For 9 crystals of the NiAs type I calculated maximum zone-centre phonon frequency without LO shift and lattice parameter c with r2SCAN. The runs were done in GPAW, and the results are in the table. The mean atomic mass is not a calculated result. It follows directly from the formula.

| crystal | max. phonon at Γ, no LO shift (cm⁻¹) | c (Å) | mean atomic mass (u) |
|---|---|---|---|
| MoP | 457 | 6.4018 | 63.46 |
| BaS | 234 | 7.8152 | 84.70 |
| NiAs | 285 | 5.0169 | 66.81 |
| CuSn | 233 | 5.0149 | 91.13 |
| NiSb | 258 | 5.1276 | 90.23 |
| PbSe | 147 | 7.5526 | 143.09 |
| SiGe | 266 | 5.8595 | 50.36 |
| GeSn | 138 | 6.7939 | 95.67 |
| PdSn | 208 | 5.5945 | 112.56 |

As maximum zone-centre phonon frequency without LO shift goes up, mean atomic mass mostly goes down: entries with a higher maximum zone-centre phonon frequency without LO shift usually show a lower mean atomic mass. Compare MoP with SiGe: maximum zone-centre phonon frequency without LO shift 457 cm⁻¹ against 266 cm⁻¹, so MoP has the higher maximum zone-centre phonon frequency without LO shift. Its mean atomic mass, 63.46 u, is still higher than the 50.36 u of SiGe. The highest maximum zone-centre phonon frequency without LO shift in the table belongs to MoP (457 cm⁻¹), the lowest to GeSn (138 cm⁻¹).